# Results for crystals of space group Pmm2: minimum optical phonon frequency and maximum zone-centre phonon frequency without LO shift

The table lists 11 crystals of space group Pmm2 with their minimum optical phonon frequency and maximum zone-centre phonon frequency without LO shift. All values were calculated with PBE+D3(BJ) in VASP.

```
crystal    min. optical phonon at Γ (cm⁻¹)  max. phonon at Γ, no LO shift (cm⁻¹)
AlB3P2N2                            -155.6                               1386.88
GaB3PN3                              -74.8                               1299.11
B4As2PN                             -104.3                               1108.03
ZrTiBr2N2                             51.9                                674.77
ZrTiI2N2                              39.7                                653.23
MgSn5O6                               50.6                                603.58
CaTiCl2O2                           -211.1                                563.16
TiZnCl2O2                             12.7                                534.51
TiCdCl2O2                           -130.7                                517.19
LaBiO3                              -132.4                                497.83
TiHgCl2O2                           -118.0                                467.73
```

Of all entries, ZrTiBr2N2 has the highest minimum optical phonon frequency (51.9 cm⁻¹). At the other end stands CaTiCl2O2, with -211.1 cm⁻¹. No clear connection between the minimum optical phonon frequency and the maximum zone-centre phonon frequency without LO shift can be seen here. In the series TiZnCl2O2 12.7 cm⁻¹, TiCdCl2O2 -130.7 cm⁻¹, TiHgCl2O2 -118.0 cm⁻¹, one element is replaced by the next one down its group. The minimum optical phonon frequency neither rises nor falls all the way.

The table reports imaginary phonon frequencies as negative numbers. A structure with an imaginary frequency is not stable in this form.